For 14 crystals of space group R3m, the table reports the mean nearest-neighbour distance and maximum zone-centre phonon frequency without LO shift, computed at the SevenNet-l3i5 level in SevenNet 0.13.0. The mean atomic mass is determined by the formula and is therefore independent of the method used.

```
crystal     mean nearest-neighbour distance (Å)  mean atomic mass (u)  max. phonon at Γ, no LO shift (cm⁻¹)
ScBN2                                      1.69                 20.95                               1026.32
MgRuN2                                     1.93                 38.35                                587.04
InGaZnO4                                   2.01                 44.85                                599.99
MgZn3SnO6                                  2.02                 39.56                                541.13
CoPdSO                                     2.09                 53.35                                607.40
TiSnPb2O6                                  2.10                 67.70                                736.21
HfSnPb2O6                                  2.14                 80.76                                748.60
ZrSnPb2O6                                  2.15                 72.03                                733.77
LiSbSO                                     2.40                 44.19                                316.23
Pd5SiPb                                    2.55                109.63                                317.42
Al5Sb4As                                   2.64                 69.69                                316.96
MgZnTe2                                    2.72                 86.22                                242.22
AgPd2Sn                                    2.76                109.86                                164.79
Cs2HfI3Cl3                                 2.94                103.48                                296.05
```

As a tendency, the mean nearest-neighbour distance is smaller for crystals whose maximum zone-centre phonon frequency without LO shift is higher. One case that departs from this is HfSnPb2O6, whose maximum zone-centre phonon frequency without LO shift of 748.60 cm⁻¹ exceeds the 587.04 cm⁻¹ of MgRuN2, while its mean nearest-neighbour distance of 2.14 Å is larger than the 1.93 Å of MgRuN2. A second departure from the tendency appears in the comparison of ZrSnPb2O6 with MgZn3SnO6. Here ZrSnPb2O6 has the higher maximum zone-centre phonon frequency without LO shift (733.77 cm⁻¹ versus 541.13 cm⁻¹), whereas its mean nearest-neighbour distance, 2.15 Å, is larger than the 2.02 Å computed for MgZn3SnO6.